Table of distance to the site's neighbours, change in volume per atom and maximum gap near the Fermi level, point defects in crystals that contain strontium

This entry records calculated distance to the site's neighbours, change in volume per atom and maximum gap near the Fermi level for 9 point defects in crystals that contain strontium. All values were obtained with r2SCAN as implemented in the unnamed plane-wave code.

| crystal | crystal structure | defect | mean distance to neighbours (Å) | change in volume (%) | max. gap near the Fermi level (eV) |
|---|---|---|---|---|---|
| SrYCuSe3 | Cmcm | Zn-doped, cell of 36 atoms | 2.454 | 0.54 | 1.4 |
| SrCuSeF | P4/nmm | Sb-doped, cell of 32 atoms | 2.556 | 2.05 | 1.5 |
| SrTe | rock salt | Ba-doped, cell of 32 atoms | 3.433 | 1.14 | 2.2 |
| SrTiO3 | I4/mcm | Br-doped, cell of 40 atoms | 2.434 | 4.65 | 2.2 |
| BaSrTi2O6 | Cm | La-doped, cell of 40 atoms | 2.723 | -0.90 | 2.4 |
| Sr2HfSnO6 | C2/m | 16.7% F | 2.307 | 9.13 | 2.5 |
| SrO2 | Cmcm | K-doped, cell of 36 atoms | 2.662 | 1.30 | 2.9 |
| SrSc2O4 | Cmcm | K-doped, cell of 42 atoms | 2.613 | 0.55 | 3.1 |
| BaSrZr2O6 | I-42m | Hf-doped, cell of 40 atoms | 2.089 | -0.20 | 4.1 |

The maximum gap near the Fermi level ranges from 1.4 eV for Zn-doped SrYCuSe3 to 4.1 eV for Hf-doped BaSrZr2O6. Comparing the change in volume per atom with the maximum gap near the Fermi level across the table reveals no clear pattern. Averaged over the 6 crystals that contain oxygen, the maximum gap near the Fermi level is 2.9 eV. For the others the average is 1.7 eV.